**Calculated band gap and ionisation energy of films with (100) faces**

We calculated the band gap and ionisation energy of 7 films with (100) faces with r2SCAN, using VASP 6.6.1, and collected the results in this table. The crystal structures were relaxed with PBEsol before these calculations.

| crystal | crystal structure | film | band gap (eV) | ionisation energy (eV) |
|---|---|---|---|---|
| ZrO2(100) | – | 8 Å, O at the surface | 4.0 | 7.639 |
| SnO2(100) | rutile | 4.8 Å | 2.3 | 8.408 |
| BaIF(100) | P4/nmm | 4.6 Å | 4.8 | 6.688 |
| ZrTiO4(100) | I-4m2 | 7.8 Å | 3.4 | 7.072 |
| TiO2(100) | rutile | 4.6 Å | 3.7 | 8.393 |
| BaPbH2Cl2(100) | – | 9 Å, Pb at the surface | 2.6 | 5.143 |
| SiO2(100) | P4_12_12 | 5.0 Å | 6.4 | 8.996 |

The band gap ranges from 2.3 eV for SnO2(100) up to 6.4 eV for SiO2(100). Sorting by band gap doesn't bring the ionisation energy into any clear order here.